## A table of point defects in crystals that contain nitrogen and their change in volume per atom and distance to the site's neighbours

We calculated the change in volume per atom and distance to the site's neighbours for 10 point defects in crystals that contain nitrogen with r2SCAN in VASP, and the results are listed below.

```
crystal  crystal structure                      defect  change in volume (%)  mean distance to neighbours (Å)
Sc2InN3               Immm                      10% Zr                  0.49                            2.250
W2MoN3               P-6m2  Ti-doped, cell of 24 atoms                 −0.55                            2.164
AlIn5N6               P3m1   C-doped, cell of 36 atoms                  0.41                            2.158
ZrHf5N6               P2/m                     16.7% C                  1.39                            2.258
CuPN2                I-42d                      25% Mo                  6.92                            1.938
Zr3HfN4               C2/m                     12.5% C                  1.07                            2.272
TaMoN2            P6_3/mmc                       25% O                  1.83                            2.331
Hf6NbN7               R-3m                     14.3% O                  0.31                            2.325
YSc4N5                C2/m                       10% C                  1.21                            2.343
AlN            zinc blende  Se-doped, cell of 32 atoms                  5.15                            2.323
```

The largest change in volume per atom belongs to CuPN2 with 25% Mo (6.92 %), and the smallest to Ti-doped W2MoN3 (−0.55 %). In this table, the change in volume per atom and the distance to the site's neighbours are not related in any clear way.